**Calculated transverse speed of sound and volume per atom of crystals that contain zirconium**

The table below lists the transverse speed of sound and volume per atom of 10 crystals that contain zirconium, all calculated with PBE in VASP.

| crystal | transverse speed of sound (km/s) | volume per atom (Å³) |
|---|---|---|
| ZrHfC2 (P4/mmm) | 4.2 | 12.80 |
| KLaZr2O6 (P4/mmm) | 4.0 | 14.36 |
| ZrGeN2 (R-3m) | 3.9 | 13.11 |
| ZrHfN2 (P4/mmm) | 3.9 | 11.90 |
| Ba2ZrPbO6 (P4/mmm) | 3.2 | 15.77 |
| Zr2TeSO2 (P2_1) | 2.6 | 17.37 |
| ZrHfSi2 (P4/mmm) | 2.6 | 19.41 |
| ZrCdCu2 (Heusler) | 2.5 | 16.51 |
| ZrHfGe2 (P4/mmm) | 2.4 | 20.30 |
| ZrCu2Hg (Heusler) | 2.1 | 16.48 |

The transverse speed of sound and the volume per atom largely run against each other here: a higher transverse speed of sound usually comes with a smaller volume per atom. One exception is given by ZrHfSi2 and ZrCu2Hg: the transverse speed of sound is higher for ZrHfSi2 (2.6 km/s) than for ZrCu2Hg (2.1 km/s), while the volume per atom is larger for ZrHfSi2 (19.41 Å³) than for ZrCu2Hg (16.48 Å³). Going down the group in the series ZrHfC2 4.2 km/s, ZrHfSi2 2.6 km/s, ZrHfGe2 2.4 km/s, the transverse speed of sound falls at every step. The transverse speed of sound ranges from 2.1 km/s for ZrCu2Hg to 4.2 km/s for ZrHfC2.

Calculations with PBE usually give slightly larger volumes than measurements, so the densities come out slightly too low.